Crystals that contain caesium and their formation energy, volume per atom and transverse speed of sound

The calculations used PBE in Quantum ESPRESSO and cover 7 crystals that contain caesium. For each, the table gives the formation energy, volume per atom and transverse speed of sound.

```
crystal             structure  formation energy (eV/atom)  volume per atom (Å³)  transverse speed of sound (km/s)
Cs2Rb2PI                 R-3m                       -0.67                56.134                              1.07
Cs8BaPbBr12               R-3                       -1.85                46.577                              1.13
CsPbCl3      cubic perovskite                       -1.58                37.537                              1.54
CsRbSnCl6               F-43m                       -1.55                32.882                              1.24
CsScPBr                   R3m                       -1.26                30.175                              2.00
Cs3NbO8                 I-42m                       -1.41                20.021                              1.50
CsLi3F4                 Pm-3m                       -2.30                17.172                              2.39
```

The highest transverse speed of sound in the table belongs to CsLi3F4, at 2.39 km/s, and the lowest transverse speed of sound to Cs2Rb2PI, at 1.07 km/s. There is a tendency for the transverse speed of sound to be lower where the volume per atom is larger. The tendency does not hold for CsPbCl3 and CsRbSnCl6. Although CsPbCl3 has a larger volume per atom, 37.537 Å³ compared with 32.882 Å³, its transverse speed of sound of 1.54 km/s is higher than the 1.24 km/s of CsRbSnCl6.